**Computed work function and density of states near the Fermi level of films with (010) faces**

For 14 films with (010) faces, the work function and density of states near the Fermi level were computed with GPAW using LDA. The values are collected in the table below. Before these calculations, all structures were relaxed with PBE.

```
crystal           crystal structure                     film  work function (eV)  DOS within 0.2 eV of the Fermi level (states/eV per atom)
Li3Si2B3C13(010)                  –  12 Å, Si at the surface               4.006                                                       0.04
Ni2PtGe3(010)                     –  10 Å, Pt at the surface               5.153                                                       0.35
NiGe(010)                         –  10 Å, Ni at the surface               4.874                                                       0.41
AuPdSn2(010)                      –   8 Å, Au at the surface               4.746                                                       0.42
TaNbN2(010)                       –   12 Å, N at the surface               4.225                                                       0.43
Ta2Nb2PN3(010)                    –   12 Å, P at the surface               5.124                                                       0.51
Ti2PdPtSi4(010)                   –  13 Å, Pd at the surface               4.791                                                       0.51
HfPtGe2(010)                 Pmn2_1                   11.7 Å               4.137                                                       0.56
Ti2NiPtSi4(010)                   –  13 Å, Ni at the surface               4.896                                                       0.58
ScMnAu4(010)                   C2/m                    7.2 Å               4.302                                                       0.59
In4Sn(010)                     C2/m                    7.1 Å               4.227                                                       0.60
TiAlRe2(010)                      –   9 Å, Al at the surface               4.816                                                       0.75
Cr2AsP(010)                       –    7 Å, P at the surface               4.834                                                       0.82
AlMo3(010)                     Immm                    8.8 Å               4.971                                                       0.90
```

The density of states near the Fermi level ranges from 0.04 states/eV per atom for Li3Si2B3C13(010) to 0.90 states/eV per atom for AlMo3(010). In this set, knowing the work function of a crystal says little about its density of states near the Fermi level. A mean density of states near the Fermi level of 0.38 states/eV per atom holds for the 3 crystals that contain silicon, and one of 0.58 states/eV per atom for all other entries.